## Median optical transition energy, refractive index at 589 nm and onset of strong absorption for a set of crystals of three elements

The median optical transition energy, refractive index at 589 nm and onset of strong absorption in the following table were computed in VASP with r2SCAN (shifted to the DSH gap), for 11 crystals of three elements. The mean atomic mass column does not come from the calculations but from the chemical formula.

| crystal | structure | median optical transition energy (eV) | mean atomic mass (u) | refractive index at 589 nm | onset of absorption above 10 per μm (eV) |
|---|---|---|---|---|---|
| Ga2TeS2 | I4_1md | 6.821 | 66.23 | 2.50 | 3.821 |
| Al2TeS2 | I4_1md | 7.269 | 49.14 | 2.34 | 4.261 |
| CaHF | P4_222 | 12.317 | 20.03 | 1.58 | 6.502 |
| CaHF | P-43m | 12.366 | 20.03 | 1.58 | 6.596 |
| CaHF | P4/nmm | 12.460 | 20.03 | 1.58 | 6.878 |
| TlSbF8 | Amm2 | 15.969 | 47.81 | 1.46 | 7.180 |
| YAlO3 | cubic perovskite | 11.788 | 32.78 | 1.92 | 7.238 |
| VTlF8 | Amm2 | 11.315 | 40.73 | 1.61 | 7.303 |
| NbTlF8 | Amm2 | 14.515 | 44.93 | 1.55 | 7.643 |
| TaTlF8 | Amm2 | 15.479 | 53.73 | 1.53 | 7.659 |
| CaHF | half-Heusler | 12.705 | 20.03 | 1.54 | 8.480 |

Looking down the columns, the crystals with the higher onset of strong absorption usually have the lower refractive index at 589 nm. YAlO3 and CaHF (P4_222) go against this. The onset of strong absorption of YAlO3 is higher (7.238 eV against 6.502 eV), but its refractive index at 589 nm is higher than that of CaHF (P4_222) (1.92 against 1.58). The same happens with NbTlF8 and TlSbF8. Although NbTlF8 has a higher onset of strong absorption than TlSbF8 (7.643 eV versus 7.180 eV), it has a refractive index at 589 nm of 1.55, which is higher than the 1.46 found for TlSbF8. If you separate the 8 crystals that contain fluorine from the others, the mean onset of strong absorption comes to 7.280 eV for them and 5.107 eV for the rest. The onset of strong absorption rises steadily along the series VTlF8 7.303 eV, NbTlF8 7.643 eV, TaTlF8 7.659 eV, in which one element descends its group of the periodic table. The lowest onset of strong absorption belongs to Ga2TeS2, at 3.821 eV. The highest belongs to CaHF (half-Heusler), at 8.480 eV.